Computed maximum zone-centre phonon frequency without LO shift, minimum optical phonon frequency and mean nearest-neighbour distance for crystals that contain titanium

We calculate maximum zone-centre phonon frequency without LO shift, minimum optical phonon frequency and mean nearest-neighbour distance for 10 crystals that contain titanium with SevenNet-l3i5+D3(BJ), running SevenNet, and list the results below. The mean atomic mass is not a calculated result. It follows directly from the formula.

| crystal | max. phonon at Γ, no LO shift (cm⁻¹) | min. optical phonon at Γ (cm⁻¹) | mean nearest-neighbour distance (Å) | mean atomic mass (u) |
|---|---|---|---|---|
| BaCaZrTiO6 (F-43m) | 830.1 | -163.96 | 2.160 | 41.2 |
| HfTiPb2O6 (Pmm2) | 708.6 | -67.72 | 2.056 | 73.7 |
| Ba2HfTiSe6 (Fm-3m) | 279.8 | -59.42 | 2.743 | 97.5 |
| Sr2HfTiO6 (I4/m) | 815.3 | -38.22 | 2.110 | 49.8 |
| La2Ti2O7 (Cmc2_1) | 784.2 | 42.36 | 1.980 | 44.1 |
| Zr6TiGeO16 (C2) | 752.2 | 47.94 | 1.973 | 38.5 |
| KLaTi2O6 (Amm2) | 740.2 | 48.36 | 2.088 | 37.0 |
| Ba3HfTi2O9 (Amm2) | 693.6 | 80.51 | 2.111 | 55.3 |
| MgTiO3 (C2/m) | 851.8 | 118.00 | 1.899 | 24.0 |
| TiO2 (Pbcn) | 790.2 | 129.33 | 1.873 | 26.6 |

We see a general tendency for a larger mean nearest-neighbour distance to go with a higher mean atomic mass. BaCaZrTiO6 and HfTiPb2O6 do not fit the tendency. With the larger mean nearest-neighbour distance (2.160 Å against 2.056 Å), BaCaZrTiO6 still has the lower mean atomic mass (41.2 u against 73.7 u). The mean nearest-neighbour distance is largest for Ba2HfTiSe6 (2.743 Å) and smallest for TiO2 (1.873 Å). A close match in mean nearest-neighbour distance (2.056 Å for HfTiPb2O6, 2.088 Å for KLaTi2O6) goes with a clear difference in mean atomic mass (73.7 u against 37.0 u). In the phonon table, a minus sign marks an imaginary frequency. Such a frequency shows that the crystal is not stable in the form given here.